**Band gap and formation energy, crystals of four elements**

Calculated with PBE in CP2K 2026.2: band gap and formation energy for 10 crystals of four elements. The mean atomic mass column comes from the formula, not from the calculations.

```
crystal,mean atomic mass (u),band gap (eV),formation energy (eV/atom)
Lu4NbGaO10 (Cc),63.9,3.44,-3.0332
Ba3HfSn2O9 (Cmmm),64.8,1.73,-2.5394
Ti2Ni2PtSi (P2_1/m),72.7,0.00,-0.6727
BaSrMg4As4 (P-3m1),62.2,1.28,-0.9365
SrAl2SnO6 (Imm2),35.6,1.36,-2.4428
Na8TeSeO10 (P1),27.5,1.45,-1.3490
HfTaSiGe (Pmn2_1),115.0,0.00,-0.3072
Si4SnPbC4 (P3m1),48.6,0.00,0.3213
Hf2Ti2NbC5 (Imm2),60.6,0.00,-0.9114
SrSc2NbO6 (R32),36.6,0.00,-2.8901
```

Band gap tends to be smaller where formation energy is higher. Compare BaSrMg4As4 and SrSc2NbO6. BaSrMg4As4 has a higher formation energy (-0.9365 eV/atom vs -2.8901 eV/atom), but its band gap is larger: 1.28 eV vs 0.00 eV. For the 5 crystals that contain oxygen, mean band gap is 1.60 eV. For all others it is 0.26 eV. These results do not tell whether every crystal here can be made, and some exist only on paper.